Calculated volume per atom, effective electron mass, density and minimum direct gap for crystals that contain calcium

Each row of the table is one of 13 crystals that contain calcium. The columns hold volume per atom, effective electron mass, density and minimum direct gap, and these were computed in VASP with PBEsol.

| crystal | volume per atom (Å³) | electron mass (mₑ) | density (g/cm³) | minimum direct gap (eV) |
|---|---|---|---|---|
| Ca5Br8Cl2 (P4/n) | 26.6 | 1.0 | 3.80 | 4.34 |
| Ca3Nb4Pb3S16 (C2/m) | 25.8 | 0.8 | 4.03 | 1.48 |
| Ca3P2O8 (R-3m) | 11.3 | 0.5 | 3.50 | 5.56 |
| CaCdS2O8 (Amm2) | 12.4 | 0.5 | 3.85 | 4.06 |
| Ca3AsPO8 (R3m) | 12.0 | 0.5 | 3.78 | 4.37 |
| CaHfO3 (cubic perovskite) | 13.4 | 0.5 | 6.60 | 3.94 |
| Ca5Se4O (I4/mmm) | 23.3 | 0.4 | 3.79 | 1.66 |
| CaZrSeO2 (P4/mmm) | 18.1 | 0.4 | 4.43 | 2.40 |
| Ca2ZrSnO6 (R3m) | 13.6 | 0.4 | 4.70 | 3.55 |
| Ca2ZrSnO6 (Amm2) | 13.6 | 0.4 | 4.70 | 3.25 |
| BaCaPI (Pmm2) | 44.2 | 0.4 | 3.15 | 0.99 |
| Ca3Li3SbAsP (P-6) | 21.2 | 0.3 | 3.20 | 0.95 |
| CaZnCdSe3 (P3m1) | 28.1 | 0.1 | 4.49 | 0.93 |

Of all the crystals here, Ca3P2O8 has the largest minimum direct gap, with 5.56 eV. The smallest minimum direct gap is found for CaZnCdSe3, with 0.93 eV. The volume per atom and the minimum direct gap tend to move in opposite directions. A crystal with a larger volume per atom usually has a smaller minimum direct gap. Not every pair fits. Compare Ca5Br8Cl2 (volume per atom 26.6 Å³, minimum direct gap 4.34 eV) with CaZrSeO2 (volume per atom 18.1 Å³, minimum direct gap 2.40 eV). The volume per atom is larger for Ca5Br8Cl2, and yet the minimum direct gap is larger. Likewise, compare Ca3Nb4Pb3S16 with Ca3Li3SbAsP. The volume per atom is larger for Ca3Nb4Pb3S16, at 25.8 Å³ rather than 21.2 Å³. The minimum direct gap does not follow this order. It is larger for Ca3Nb4Pb3S16, 1.48 eV against 0.95 eV. It helps to look at a subset. Among the crystals, 8 contain oxygen. Their mean minimum direct gap is 3.60 eV, against 1.74 eV for the remaining ones.

It is worth remembering that some of these crystals exist only on paper. Calculations of this kind cannot show whether all of them can be made.